For 9 point defects in crystals that contain nickel I calculated the density of states near the Fermi level and maximum atomic spin moment with PBEsol, using Quantum ESPRESSO, and collected the results in the table below.

| crystal | crystal structure | defect | DOS within 0.4 eV of the Fermi level (states/eV per atom) | max. spin moment of an atom (μB) |
|---|---|---|---|---|
| AlNi3 | Cu3Au type | C interstitial, cell of 33 atoms | 0.87 | 0.00 |
| Ni | fcc | H interstitial, cell of 28 atoms | 1.44 | 0.64 |
| NiPd | P4mm | 16.7% Ag | 1.37 | 0.79 |
| Co3NiSi4 | P4/mmm | 8.33% Fe | 0.66 | 0.90 |
| CoNi | R-3m | Ni vacancy, cell of 31 atoms | 1.20 | 1.76 |
| Fe3Co2Ni | P4/mmm | Ni vacancy, cell of 23 atoms | 0.87 | 2.76 |
| Ni5Pt2 | R-3m | 20% Fe | 1.26 | 2.77 |
| FeNi6Sb | P4/mmm | Ni vacancy (next to 4 Fe and 8 Ni), cell of 31 atoms | 0.79 | 2.95 |
| CoNiPd | P3m1 | 11.1% Mn | 1.14 | 3.17 |

Maximum atomic spin moment and density of states near the Fermi level don't seem to be connected in any obvious way here. Of all the entries, the C interstitial in AlNi3 has the smallest maximum atomic spin moment (0.00 μB), while CoNiPd with 11.1% Mn has the largest (3.17 μB).